Calculated Young's modulus and volume per atom of crystals that contain tungsten

Calculated with PET-OMat-S in UPET 0.3.1, the Young's modulus and volume per atom of 9 crystals that contain tungsten are collected in the table below.

```
crystal       structure  Young's modulus (GPa)  volume per atom (Å³)
NbW4               C2/m                    296                 16.52
Ta2PtWSi3Ge          Pm                    139                 15.48
Co3W3Si2GeSn         Pm                    141                 14.79
V2W              I4/mmm                    116                 14.30
VW2MoSi8           Cmmm                    365                 13.48
AlW6SiC4          P-6m2                    298                 12.32
HfWMo2N4           P2/m                    479                 10.53
W4MoN5            P-6m2                    357                 10.33
MnWB2              Amm2                    409                  9.52
```

Crystals with a larger volume per atom mostly have a lower Young's modulus, though not in every case. Against the tendency, NbW4 shows a larger volume per atom than V2W (16.52 Å³ vs. 14.30 Å³), while its Young's modulus is higher (296 GPa vs. 116 GPa). Averaged over the 3 crystals that contain molybdenum, the Young's modulus is 400 GPa, against 233 GPa for the rest. At the top of the Young's modulus range sits HfWMo2N4 with 479 GPa. At the bottom is V2W with 116 GPa.